The table below lists formation energy and band gap for 7 crystals that contain bismuth, all calculated with r2SCAN+D3(BJ) in GPAW.

| crystal | structure | formation energy (eV/atom) | band gap (eV) |
|---|---|---|---|
| Bi4SeS | P-3m1 | -0.1903 | 0.000 |
| Bi4Sb4Te5SeS6 | Pm | -0.3301 | 0.660 |
| Bi5SbTe4S5 | Cm | -0.3394 | 0.536 |
| Bi2Sb2TeSe2S3 | Pm | -0.3580 | 0.541 |
| Bi3SbTeSe3S2 | Cm | -0.3904 | 0.522 |
| Bi2S3 | C2/m | -0.4405 | 1.003 |
| Sc2Bi2AsCl | P3m1 | -0.7280 | 0.000 |

There is no obvious pattern connecting formation energy with band gap in the table.